**A table of net spin moment per atom and work function for films with (100) faces**

The table below lists the net spin moment per atom and work function of 18 films with (100) faces, all calculated with PBE in VASP 6.6.1. For the geometry, we relied on structures that had already been relaxed with PBEsol.

```
crystal          crystal structure                    film  net moment per atom (μB)  work function (eV)
LuTi2Ge2Sb(100)                  –  7 Å, Lu at the surface                      0.13                 3.3
CaMnBi2(100)                P4/nmm                   9.0 Å                      0.74                 3.6
InFe2Sb(100)                  P2_1                  10.0 Å                      1.08                 4.3
Co3Pd(100)                    Imm2                   7.7 Å                      1.46                 4.4
CoRuSiGe(100)                 P2_1                   9.3 Å                      0.00                 4.4
Fe2Co5(100)                   C2/m                   8.1 Å                      1.96                 4.4
CoNiCu(100)                   I4mm                   6.2 Å                      0.78                 4.4
Ni2Ag3(100)                      –  8 Å, Ag at the surface                      0.06                 4.5
MnAlGe(100)                 P4/nmm                   9.6 Å                      0.75                 4.6
Co3Ag(100)                    Pmmn                   8.2 Å                      1.31                 4.8
FeNi(100)                     C2/m                  16.2 Å                      1.62                 4.9
Ni2Ag2Au(100)                    –  8 Å, Au at the surface                      0.10                 4.9
VPt3(100)                   I4/mmm                   7.7 Å                      0.20                 5.1
CoRh2Ru(100)                     –  8 Å, Ru at the surface                      0.45                 5.2
MgFeF4(100)                   Cmmm                  10.0 Å                      0.67                 5.4
VO2(100)                    rutile                  11.3 Å                      0.33                 5.7
V5S2O8(100)                      –  11 Å, S at the surface                      0.33                 5.8
CrO2(100)                        –   9 Å, O at the surface                      0.67                 6.0
```

Knowing the work function of a crystal here tells you little about its net spin moment per atom. No crystal here goes above the net spin moment per atom of Fe2Co5(100), which is 1.96 μB, or below that of CoRuSiGe(100), which is 0.00 μB.